The maximum gap near the Fermi level and maximum atomic spin moment below were calculated for 11 fluorine vacancies with PBE, using Quantum ESPRESSO.

```
crystal	crystal structure	defect	max. gap near the Fermi level (eV)	max. spin moment of an atom (μB)
LiF	I4/mmm	F vacancy, +0.5% biaxial strain in the (001) plane, cell of 31 atoms	5.79	0.02
CaF2	I4/mmm	F vacancy, +1% biaxial strain in the (001) plane, cell of 23 atoms	5.23	0.03
BaF2	fluorite	F vacancy, cell of 23 atoms	5.21	0.03
CaAlF5	C2/c	F vacancy (site 1 of 3), cell of 27 atoms	4.93	0.06
BaSrF4	R-3m	F vacancy (4-fold site), cell of 23 atoms	4.92	0.03
AlF3	Cmcm	F vacancy (site 2 of 4), cell of 23 atoms	4.79	0.04
MgF2	P4_2/mnm	F vacancy, −1.6% biaxial strain in the (001) plane, cell of 23 atoms	4.79	0.02
CsF	rock salt	F vacancy, cell of 31 atoms	4.46	0.02
Ca3PbF8	Pm-3m	F vacancy, cell of 23 atoms	3.48	0.12
LiPF6	R-3	F vacancy, +3% biaxial strain in the (0001) plane, cell of 31 atoms	3.40	0.15
K3CO3F	R-3c	F vacancy, cell of 31 atoms	2.66	0.02
```

The maximum gap near the Fermi level is largest for the F vacancy in LiF, at 5.79 eV, and smallest for the F vacancy in K3CO3F, at 2.66 eV. No clear link between maximum atomic spin moment and maximum gap near the Fermi level appears here.